**Table of mean nearest-neighbour distance and minimum direct gap for films with (11-20) faces**

Below are 13 films with (11-20) faces. For each, the mean nearest-neighbour distance and minimum direct gap were calculated. The calculations used PBE in VASP.

```
crystal            crystal structure    film  mean nearest-neighbour distance (Å)  minimum direct gap (eV)
AgInTe2(11-20)                   R3m   9.3 Å                               2.7684                    0.569
AlB2SbP2(11-20)                 P3m1   7.2 Å                               2.0564                    0.626
Sn2TeSe(11-20)                  R-3m   8.8 Å                               2.8545                    0.768
SrZn2Sb2(11-20)                P-3m1   9.1 Å                               2.8119                    0.790
CuSi2P3(11-20)                  P3m1   3.8 Å                               2.1871                    0.963
Li2ZnCdP2(11-20)                 R3m   4.2 Å                               2.4452                    1.425
AlInP2(11-20)                    R3m  10.1 Å                               2.4093                    1.448
InP(11-20)                  wurtzite   6.3 Å                               2.5501                    1.480
Zn3Cd2SeS4(11-20)                R3m   8.0 Å                               2.3780                    1.984
Be2Cd2TeS3(11-20)               P3m1   3.9 Å                               2.2309                    2.714
HfAl2CdO6(11-20)               P-3m1   3.4 Å                               1.8724                    2.919
LiAlO2(11-20)                   R-3m   7.0 Å                               1.8786                    3.252
BN(11-20)                   wurtzite   7.6 Å                               1.5002                    4.229
```

Crystals with a larger minimum direct gap mostly have a smaller mean nearest-neighbour distance. InP(11-20) is an exception. Its minimum direct gap is larger than that of AlB2SbP2(11-20), 1.480 eV against 0.626 eV. Yet its mean nearest-neighbour distance is larger, 2.5501 Å against 2.0564 Å. The mean nearest-neighbour distance ranges from 1.5002 Å for BN(11-20) to 2.8545 Å for Sn2TeSe(11-20).